## Computed elastic constant C13, mean nearest-neighbour distance and elastic constant C12 in crystals of four elements

I ran MACE-MPA-0 calculations in MACE 0.3.16 for 11 crystals of four elements, and the table gives the resulting elastic constant C13, mean nearest-neighbour distance and elastic constant C12.

\begin{tabular}{lrrrr}
\hline
crystal & structure & C13 (GPa) & mean nearest-neighbour distance (Å) & C12 (GPa) \\
\hline
NaAgIBr & R3m & 14.13 & 2.98 & 25.9 \\
CsLuBr2Cl2 & R3m & 15.39 & 2.87 & 68.2 \\
AlIn3As3N & P3m1 & 41.91 & 2.42 & 54.9 \\
Y6AlGaN8 & P3m1 & 82.82 & 2.06 & 101.6 \\
ScTa2AlO8 & I-4 & 96.04 & 1.89 & 221.8 \\
La4ZrSi2O12 & R-3 & 105.15 & 1.97 & 133.0 \\
LuNiPtSi2 & I4mm & 134.49 & 2.46 & 120.2 \\
La3TiAl2O9 & P4/mmm & 136.76 & 2.07 & 132.2 \\
Cr2PdRuP4 & P-3m1 & 139.18 & 2.33 & 151.1 \\
Ta2NbVC3 & R3m & 189.72 & 2.16 & 194.5 \\
TaNb3CN3 & R3m & 278.67 & 2.20 & 317.8 \\
\hline
\end{tabular}

There was a general tendency for a higher elastic constant C12 to go with a higher elastic constant C13. This did not hold for ScTa2AlO8 compared with La3TiAl2O9. With a higher elastic constant C12 of 221.8 GPa against 132.2 GPa, ScTa2AlO8 still had a lower elastic constant C13, 96.04 GPa against 136.76 GPa. In terms of elastic constant C13, TaNb3CN3 was at the top with 278.67 GPa and NaAgIBr at the bottom with 14.13 GPa.